This table gives the band gap and maximum zone-centre phonon frequency without LO shift of 8 crystals that contain silver. The figures were calculated, using rev-vdW-DF2 within VASP.

| crystal | band gap (eV) | max. phonon at Γ, no LO shift (cm⁻¹) |
|---|---|---|
| InAg2Au (P4/mmm) | 0.00 | 146.7 |
| Ag2PbSbI (P3m1) | 0.38 | 157.3 |
| Ag2PbAsI (P3m1) | 0.41 | 185.8 |
| MgAg (CsCl type) | 0.00 | 202.7 |
| Ag2PbPI (P3m1) | 0.60 | 274.3 |
| AgAuS2 (C2/m) | 0.00 | 308.4 |
| AgPO3 (R3m) | 1.17 | 1166.6 |
| AgC12 (P6/mmm) | 0.00 | 1566.4 |

Knowing the maximum zone-centre phonon frequency without LO shift of a crystal here tells us little about its band gap. The series Ag2PbPI 0.60 eV, Ag2PbAsI 0.41 eV, Ag2PbSbI 0.38 eV replaces one element by the next one down its group, and the band gap drops each time.